Below are calculated values of the gap between filled and empty levels, maximum shift of a host atom and defect formation energy for 14 oxygen interstitials, obtained with PBEsol in VASP.

```json
[
  {"crystal": "In3AsPN", "crystal structure": "Imm2", "defect": "O interstitial, cell of 31 atoms", "gap between filled and empty levels (eV)": 0.00, "max. shift of a host atom (Å)": 0.621, "defect formation energy (eV)": -1.17},
  {"crystal": "WO3", "crystal structure": "ReO3 type", "defect": "O interstitial, cell of 33 atoms", "gap between filled and empty levels (eV)": 0.00, "max. shift of a host atom (Å)": 0.006, "defect formation energy (eV)": 3.50},
  {"crystal": "Cd2SnO4", "crystal structure": "Pbam", "defect": "O interstitial, cell of 29 atoms", "gap between filled and empty levels (eV)": 0.22, "max. shift of a host atom (Å)": 0.711, "defect formation energy (eV)": 1.63},
  {"crystal": "NaZnAs", "crystal structure": "P4/nmm", "defect": "O interstitial, cell of 25 atoms", "gap between filled and empty levels (eV)": 0.45, "max. shift of a host atom (Å)": 0.555, "defect formation energy (eV)": -1.63},
  {"crystal": "Rh2O3", "crystal structure": "R-3c", "defect": "O interstitial, cell of 41 atoms", "gap between filled and empty levels (eV)": 0.61, "max. shift of a host atom (Å)": 0.730, "defect formation energy (eV)": 3.85},
  {"crystal": "MgMnO2", "crystal structure": "P2_1/m", "defect": "O interstitial, cell of 33 atoms", "gap between filled and empty levels (eV)": 0.80, "max. shift of a host atom (Å)": 0.827, "defect formation energy (eV)": 1.79},
  {"crystal": "Mg3P2", "crystal structure": "P-3m1", "defect": "O interstitial, cell of 31 atoms", "gap between filled and empty levels (eV)": 1.21, "max. shift of a host atom (Å)": 0.593, "defect formation energy (eV)": -2.54},
  {"crystal": "CdZnS2", "crystal structure": "P-4m2", "defect": "O interstitial, cell of 33 atoms", "gap between filled and empty levels (eV)": 1.25, "max. shift of a host atom (Å)": 0.593, "defect formation energy (eV)": -0.07},
  {"crystal": "GaN", "crystal structure": "wurtzite", "defect": "O interstitial, cell of 37 atoms", "gap between filled and empty levels (eV)": 1.74, "max. shift of a host atom (Å)": 0.532, "defect formation energy (eV)": 1.71},
  {"crystal": "LiNbO3", "crystal structure": "R3c", "defect": "O interstitial, cell of 41 atoms", "gap between filled and empty levels (eV)": 2.72, "max. shift of a host atom (Å)": 0.770, "defect formation energy (eV)": 1.48},
  {"crystal": "SrAl4O7", "crystal structure": "C2/c", "defect": "O interstitial, cell of 25 atoms", "gap between filled and empty levels (eV)": 3.16, "max. shift of a host atom (Å)": 0.842, "defect formation energy (eV)": 1.01},
  {"crystal": "HfO2", "crystal structure": "Pca2_1", "defect": "O interstitial, cell of 25 atoms", "gap between filled and empty levels (eV)": 3.51, "max. shift of a host atom (Å)": 0.674, "defect formation energy (eV)": 7.17},
  {"crystal": "LaYSc2O6", "crystal structure": "R3", "defect": "O interstitial, cell of 31 atoms", "gap between filled and empty levels (eV)": 3.52, "max. shift of a host atom (Å)": 0.273, "defect formation energy (eV)": 0.35},
  {"crystal": "SiO2", "crystal structure": "rutile", "defect": "O interstitial, cell of 25 atoms", "gap between filled and empty levels (eV)": 5.25, "max. shift of a host atom (Å)": 0.583, "defect formation energy (eV)": 5.29}
]
```

No consistent trend links the defect formation energy to the gap between filled and empty levels in these data. The 9 crystals that contain oxygen have a mean defect formation energy of 2.90 eV, compared with -0.74 eV for the others. Of all the crystals listed, the O interstitial in HfO2 has the highest defect formation energy (7.17 eV) and the O interstitial in Mg3P2 the lowest (-2.54 eV). Defect energies are given for neutral defects, with the pure elements as the source and sink of atoms.